Calculated effective hole mass and effective electron mass are given for 11 crystals of three elements. The calculations were done with PBEsol in GPAW 26.7.0 with local orbitals. Relaxation of the structures was done beforehand, with PBE.

| crystal | structure | hole mass (mₑ) | electron mass (mₑ) |
|---|---|---|---|
| Ga5SbP4 | Imm2 | 0.28 | 0.1 |
| Ga2CdTe4 | I-4 | 0.21 | 0.1 |
| MgGa2Se4 | I-42m | 0.67 | 0.1 |
| InTlTe2 | I4/mcm | 0.43 | 0.2 |
| CsInI2 | P-3m1 | 1.21 | 0.4 |
| ZnBe3O4 | Amm2 | 1.30 | 0.5 |
| ZrSi2C3 | P6_3mc | 0.28 | 0.5 |
| InBiF4 | P2_1 | 1.89 | 0.8 |
| TlBiF4 | P-42_1m | 0.90 | 0.8 |
| WPb2O5 | C2/m | 2.46 | 0.8 |
| NbPO5 | P4/nmm | 2.13 | 1.5 |

The effective hole mass ranges from 0.21 mₑ for Ga2CdTe4 to 2.46 mₑ for WPb2O5. When the crystals are compared, a larger effective electron mass is usually matched by a larger effective hole mass.

Against this tendency, the effective hole mass of ZrSi2C3 (0.28 mₑ) is smaller than that of MgGa2Se4 (0.67 mₑ), although ZrSi2C3 has a larger effective electron mass (0.5 mₑ against 0.1 mₑ). A mean effective hole mass of 1.96 mₑ is obtained for the 3 crystals that contain oxygen. The remaining crystals give 0.73 mₑ.